### Crystals that contain indium, densities of states near the Fermi level

Listed below are the densities of states near the Fermi level of 8 crystals that contain indium, as calculated with PBEsol in FLEUR MaX-R8.1. All calculations start from structures relaxed beforehand with PBE. The mean atomic mass is taken from the formula of each crystal rather than from the calculations.

| crystal | structure | DOS within 0.2 eV of the Fermi level (states/eV per atom) | mean atomic mass (u) |
|---|---|---|---|
| InSb | Pmmn | 0.44 | 118.29 |
| In2Au3 | P-3m1 | 0.30 | 164.11 |
| LuInCu2 | Heusler | 0.36 | 104.22 |
| InPb2N | Cmcm | 0.43 | 135.81 |
| BeInP | P4/nmm | 0.21 | 51.60 |
| In2CuAg4Au | Pmm2 | 0.32 | 115.20 |
| Sr2InCdBi4 | I-4m2 | 0.29 | 154.80 |
| Al5In | C2/m | 0.42 | 41.62 |

For these crystals, the mean atomic mass and the density of states near the Fermi level appear to be unrelated. Looking at the density of states near the Fermi level column, the values range from 0.21 states/eV per atom for BeInP up to 0.44 states/eV per atom for InSb.